For 11 crystals of space group R-3 we calculated the band gap and volume per atom with PBEsol, using GPAW 26.7.0. The results are collected in the table below.

```
crystal   band gap (eV)  volume per atom (Å³)
ZnPtF6             2.13                 12.33
ZnWF6              0.00                 13.08
PdPtF6             0.00                 13.24
In2O3              1.20                 13.44
NaAsF6             5.30                 14.46
MgZrF6             6.99                 15.85
CaSnF6             5.71                 17.53
Pd3PtAs8           0.00                 17.89
NiMo6Se8           0.00                 18.89
Pd3PtSe8           0.00                 19.32
LiBiCl6            0.77                 24.32
```

The volume per atom spans a range from 12.33 Å³ for ZnPtF6 up to 24.32 Å³ for LiBiCl6. The volume per atom and the band gap of these crystals do not follow each other in any clear way. For the 6 crystals that contain fluorine, the mean volume per atom comes to 14.42 Å³. For all others it comes to 18.77 Å³. Band gaps calculated with PBEsol are usually smaller than measured ones.